## Calculated Young's modulus and Debye temperature of crystals that contain scandium

I used SIESTA with PW91 to calculate the Young's modulus and Debye temperature for 10 crystals that contain scandium. The table gives the values I obtained.

| crystal | structure | Young's modulus (GPa) | elastic Debye temperature (K) |
|---|---|---|---|
| Sc2InN3 | P-3m1 | 282.04 | 644.8 |
| ScH2F | P4/mmm | 71.35 | 525.5 |
| ScV2BrN2 | P-6m2 | 155.82 | 468.6 |
| Sc2AlN3 | P-3m1 | 352.72 | 885.9 |
| ScAlO3 | R3c | 256.07 | 776.0 |
| ScInO3 | R3c | 177.31 | 502.9 |
| ScIn3 | Cu3Au type | 55.59 | 202.9 |
| Sc2InN3 | I4/mmm | 302.67 | 672.0 |
| YSc2N3 | I4/mmm | 320.10 | 743.3 |
| ScInN2 | R-3m | 260.62 | 580.4 |

In general I found that a higher Debye temperature goes together with a higher Young's modulus, but not in every case. I noticed at least one case that does not fit. With 776.0 K, the Debye temperature of ScAlO3 is higher than the 644.8 K of Sc2InN3 (P-3m1), but the Young's modulus of ScAlO3 is lower, at 256.07 GPa against 282.04 GPa. At the top of the range for Young's modulus is Sc2AlN3 with 352.72 GPa, and at the bottom is ScIn3 with 55.59 GPa.